Exercise: volume per atom and density for crystals of four elements

The table holds calculated volume per atom and density for 14 crystals of four elements. The method was LDA, and the program was VASP.

| crystal | structure | volume per atom (Å³) | density (g/cm³) |
|---|---|---|---|
| Li3ZnPt3Ge | Pmm2 | 13.5 | 11.40 |
| Pt2TeSeS2 | Cm | 19.2 | 9.52 |
| TiAlWC | P-6m2 | 13.0 | 8.66 |
| ZrWSi2Ge2 | Amm2 | 15.2 | 8.65 |
| SrHf2ZnO6 | P4/mmm | 13.1 | 7.66 |
| BiSbTeSe2 | R3m | 28.0 | 7.30 |
| BaZr2PbO6 | P4/mmm | 14.2 | 7.30 |
| Cd2GeSnO6 | R3 | 11.9 | 7.17 |
| K2TaBiO6 | P4/mmm | 13.4 | 6.98 |
| Ti2Ni2SiGe | Pmn2_1 | 12.8 | 6.77 |
| Cr2CuAgSe4 | Cm | 18.8 | 6.55 |
| Na4HgRh2Si | R3m | 16.8 | 6.52 |
| Zn4CdGeO6 | R3 | 12.3 | 6.13 |
| AlIn4As2P3 | Cm | 24.8 | 4.88 |

- In this table, knowing the density does not tell us much about the volume per atom.
- Density in g/cm³ is 1.6605 times the mean atomic mass in u, divided by the volume per atom in Å³.
- Split the table in two. The 3 crystals that contain selenium have a mean volume per atom of 22.0 Å³. The rest have 14.6 Å³.